# Density of states near the Fermi level and work function of films that contain palladium

The numbers below are calculated, not measured. They give density of states near the Fermi level and work function for 11 films that contain palladium, from r2SCAN runs in VASP. I didn't relax the structures with the method used here. They had been relaxed with PBE beforehand.

\begin{tabular}{lrrrr}
\hline
crystal & crystal structure & film & DOS within 0.2 eV of the Fermi level (states/eV per atom) & work function (eV) \\
\hline
PdPb2(101) & I4/mcm & 9.1 Å & 0.554 & 3.98 \\
CaPd2Ge2(100) & I4/mmm & 8.7 Å & 0.527 & 4.10 \\
Al3Pd2(0001) & P-3m1 & 20.9 Å & 0.214 & 4.31 \\
FePd(11-20) & R-3m & 8.1 Å & 0.715 & 4.33 \\
NiPdSiGe(110) & Pmm2 & 4.7 Å & 0.305 & 4.72 \\
AgAu2Pd(11-20) & P-6m2 & 7.2 Å & 0.489 & 4.74 \\
CoNi3Pd2(010) & Amm2 & 3.7 Å & 0.952 & 4.86 \\
PdIrGe(100) & P4/nmm & 7.8 Å & 0.635 & 4.92 \\
PdSi(100) & Pnma & 11.2 Å & 0.397 & 4.93 \\
PdSe2(100) & Pa-3 & 9.3 Å & 0.395 & 4.97 \\
AuPd(110) & P4/nmm & 4.0 Å & 1.132 & 5.39 \\
\hline
\end{tabular}

The work function ranges from 3.98 eV for PdPb2(101) to 5.39 eV for AuPd(110). In this set, work function and density of states near the Fermi level look unrelated.